For 9 crystals of four elements, the band gap, formation energy and volume per atom given here come from r2SCAN+D3(BJ) calculations run in the unnamed code. Unlike the other columns, the mean atomic mass follows directly from the formula.

```
crystal,band gap (eV),formation energy (eV/atom),mean atomic mass (u),volume per atom (Å³)
Al2Ga2SnO8 (C2/m),3.8,-2.5112,34,11.044
CaMgSn2O6 (R3),3.5,-2.4474,40,12.113
AlGa2InO6 (Cm),3.0,-2.2357,38,10.932
ScGaCu2O4 (P-3m1),1.4,-2.0310,38,11.677
Bi2Sb2Te3S3 (Pm),0.3,-0.2577,114,29.756
NbCuRhRu (P4mm),0.0,-0.2521,90,14.015
BiSbTe2S (R3m),0.4,-0.2324,124,30.570
GaInGe2Te6 (P312),0.5,-0.2095,110,30.956
HC4IN (P-1),1.4,0.1780,27,15.100
```

- The band gap of Al2Ga2SnO8, 3.8 eV, is the largest band gap listed, while that of NbCuRhRu, 0.0 eV, is the smallest band gap.
- As a rule, though not strictly, the mean atomic mass falls as the band gap rises in this table.
- CaMgSn2O6 and HC4IN go against this tendency: CaMgSn2O6 has the larger band gap (3.5 eV against 1.4 eV), yet its mean atomic mass is higher (40 u against 27 u).
- Averaged over the 4 crystals that contain oxygen, the band gap is 2.9 eV, compared with 0.5 eV for the rest.